Calculated band gaps in crystals that contain zinc

Here 7 crystals that contain zinc are listed with band gaps. These values were calculated in FLEUR with LDA. These calculations start from structures relaxed with r2SCAN+rVV10. Mean atomic masses come from the chemical formula alone.

```
crystal,mean atomic mass (u),band gap (eV)
Zn3GeO4 (R3m),41.60,0.22
ZnS (rock salt),48.72,0.00
ZnSiN2 (P-6m2),30.37,0.00
ZnGeN2 (P-6m2),41.51,0.00
ZnSnO2 (P4mm),54.02,1.44
ZnSn3O4 (P4mm),60.69,1.08
ZnSe (P4/nmm),72.18,1.50
```

Where the mean atomic mass is higher, the band gap is usually larger too. The tendency fails for ZnS and Zn3GeO4. The mean atomic mass is 48.72 u for ZnS and 41.60 u for Zn3GeO4. The band gap is 0.00 eV for ZnS and 0.22 eV for Zn3GeO4, so that of ZnS is smaller.